## Crystals that contain tin: band gap and effective electron mass

The band gap and effective electron mass shown here for 8 crystals that contain tin are calculated values. GPAW was used, with SCAN as the method. All structures had been relaxed beforehand, with rev-vdW-DF2. The mean atomic mass is derived from the formula of each crystal rather than calculated.

| crystal | band gap (eV) | electron mass (mₑ) | mean atomic mass (u) |
|---|---|---|---|
| SnPbI2F2 (P4mm) | 1.8 | 0.38 | 102.95 |
| SnPb3O4 (I4mm) | 1.0 | 0.32 | 100.54 |
| Ge3SnTe2Se2 (Pm) | 0.5 | 0.20 | 93.72 |
| GeSnSe2 (Pmn2_1) | 0.6 | 0.22 | 87.32 |
| GeSnSe2 (P2_1/m) | 0.7 | 0.22 | 87.32 |
| CaSnI2F2 (P4mm) | 2.4 | 0.43 | 75.10 |
| BaSnO2 (P4mm) | 1.1 | 0.50 | 72.01 |
| CaSnO2 (P4mm) | 1.8 | 0.35 | 47.70 |

Among the listed crystals, the band gap is largest for CaSnI2F2, at 2.4 eV, and smallest for Ge3SnTe2Se2, at 0.5 eV. When the crystals are compared by band gap, those with the larger values are mostly found to have a larger effective electron mass too. This does not hold for every pair. SnPbI2F2 has a larger band gap than BaSnO2 (1.8 eV against 1.1 eV), but a smaller effective electron mass (0.38 mₑ against 0.50 mₑ). The 3 crystals that contain selenium have a mean band gap of 0.6 eV, the others one of 1.6 eV.